This table contains 10 tin-doped crystals. For each, the substitution energy, change in volume per atom and distance to the site's neighbours were calculated with MACE-MPA-0 in MACE.

```
crystal,crystal structure,defect,substitution energy (eV),change in volume (%),mean distance to neighbours (Å)
MnBi2Se4,C2/m,"Sn-doped, cell of 28 atoms",-0.280,-0.23,3.1926
Al2In4Sb3As3,P3m1,"Sn-doped, cell of 36 atoms",0.546,0.19,2.7280
GaIn3S6,R3,"Sn-doped, cell of 30 atoms",0.494,0.70,2.6352
Al3Ga3As4P2,P3m1,"Sn-doped, cell of 36 atoms",0.811,0.92,2.5922
AlGa3P4,Amm2,"Sn-doped, cell of 32 atoms",1.111,1.37,2.5429
TiNbAl10,P312,"Sn-doped, cell of 36 atoms",0.847,1.59,2.8946
WMoN2,Pmm2,"Sn-doped, cell of 32 atoms",4.280,1.77,2.2374
GaP,zinc blende,"Sn-doped, cell of 32 atoms",1.523,2.38,2.5666
GaAlN2,Pmc2_1,"Sn-doped, cell of 32 atoms",1.712,2.55,2.0823
CoSi2,fluorite,"Sn-doped, cell of 24 atoms",4.574,6.81,2.6707
```

Sn-doped CoSi2 shows the highest substitution energy in the table, 4.574 eV. The lowest substitution energy, −0.280 eV, belongs to Sn-doped MnBi2Se4. The change in volume per atom and the substitution energy tend to rise together: where the change in volume per atom is larger, the substitution energy is mostly higher as well. The tendency does not hold for Sn-doped GaIn3S6 compared with Sn-doped Al2In4Sb3As3. Although the change in volume per atom of Sn-doped GaIn3S6 is larger, at 0.70 % against 0.19 %, its substitution energy of 0.494 eV is lower than the 0.546 eV of Sn-doped Al2In4Sb3As3. The energies listed are for neutral defects, taking the pure elements as the source and sink of atoms.